I calculated the density, band gap and volume per atom of 7 crystals that contain magnesium with rev-vdW-DF2 in VASP, and the table below lists the results. The mean atomic mass is fixed by the formula, so it is not part of the calculated results.

| crystal | structure | density (g/cm³) | band gap (eV) | mean atomic mass (u) | volume per atom (Å³) |
|---|---|---|---|---|---|
| MgGeO3 | P4mm | 4.21 | 1.3 | 28.99 | 11.43 |
| MgCu2O3 | P4mm | 4.44 | 0.0 | 33.23 | 12.44 |
| MgGeO3 | R3m | 3.79 | 0.0 | 28.99 | 12.70 |
| Mg2CdSnO4 | Pmm2 | 4.28 | 0.2 | 42.97 | 16.66 |
| Mg2PCl | R3m | 1.82 | 0.2 | 28.76 | 26.19 |
| Mg2TeS | P-4m2 | 3.11 | 1.6 | 52.07 | 27.79 |
| MgGeTeSe | P-6m2 | 3.70 | 0.6 | 75.88 | 34.09 |

On the whole the volume per atom falls as the density rises, with some exceptions. I note MgGeTeSe as an exception. Against Mg2PCl, it has the higher density (3.70 g/cm³ against 1.82 g/cm³), while its volume per atom is larger (34.09 Å³ against 26.19 Å³). For MgGeTeSe the mean atomic mass is 75.88 u, against 28.76 u for Mg2PCl. This is why MgGeTeSe is denser, even with its larger volume per atom. Mean volume per atom: 13.31 Å³ over the 4 crystals that contain oxygen, 29.36 Å³ over all others.